The lattice parameter b and transverse speed of sound of selected crystals of space group Pmmm, as calculated

This data set lists the lattice parameter b and transverse speed of sound of 9 crystals of space group Pmmm, all calculated with LDA in the unnamed code.

| crystal | b (Å) | transverse speed of sound (km/s) |
|---|---|---|
| Sc2AlInN4 | 4.4249 | 5.22 |
| ScAl2InN4 | 4.3248 | 5.29 |
| MnInNiRh | 3.9738 | 2.70 |
| MnAlNiRh | 3.8962 | 3.00 |
| MnAlNiIr | 3.8632 | 2.75 |
| MnGaNiRh | 3.8174 | 2.90 |
| InNiCuPd | 3.7642 | 2.57 |
| NiCuPdSb | 3.7491 | 2.13 |
| MnAlNiAu | 3.7016 | 2.61 |

Of all entries, ScAl2InN4 has the highest transverse speed of sound, at 5.29 km/s, while NiCuPdSb has the lowest transverse speed of sound, at 2.13 km/s. As a rule, though not without exceptions, the crystals whose transverse speed of sound is higher are also those whose lattice parameter b is larger.

Set against MnInNiRh, MnGaNiRh breaks the pattern: with 2.90 km/s its transverse speed of sound is higher than the 2.70 km/s of MnInNiRh, but with 3.8174 Å its lattice parameter b is smaller than the 3.9738 Å of MnInNiRh. In the series MnAlNiRh 3.00 km/s, MnGaNiRh 2.90 km/s, MnInNiRh 2.70 km/s, where only one element changes as it moves down its group, the transverse speed of sound falls at every step.